## Band gap, mean nearest-neighbour distance and surface energy calculated for films that contain sulfur

The table below lists the band gap, mean nearest-neighbour distance and surface energy of 9 films that contain sulfur. All values were calculated with PBEsol in VASP.

```
crystal         crystal structure    film  band gap (eV)  mean nearest-neighbour distance (Å)  surface energy (J/m²)
Pb2SeS(100)                P4/nmm   8.5 Å          1.018                                2.786                  0.333
GaInS3(10-10)                 R32   5.5 Å          1.945                                2.297                  0.183
NbS2(100)                  rutile  12.0 Å          0.000                                2.367                  0.566
NiS(001)                rock salt  14.0 Å          0.000                                2.201                  0.338
TiS(10-10)              NiAs type   5.6 Å          0.000                                2.391                  1.162
ZnCd2SeS2(010)               Imm2   6.1 Å          1.607                                2.392                  0.469
HfSnS4(100)                  P2_1  18.6 Å          0.621                                2.462                  0.547
MgPbS2(010)                  Pmmn  11.4 Å          1.486                                2.609                  0.173
NbVS4(100)                   Cmmm   4.1 Å          0.000                                2.326                  0.879
```

The highest surface energy in the table was found for TiS(10-10), at 1.162 J/m², while the lowest surface energy was that of MgPbS2(010), at 0.173 J/m². When the crystals were compared, those with a larger band gap mostly had a lower surface energy. An exception to this was ZnCd2SeS2(010): its band gap (1.607 eV) was larger than that of Pb2SeS(100) (1.018 eV), but its surface energy (0.469 J/m²) was higher than that of Pb2SeS(100) (0.333 J/m²).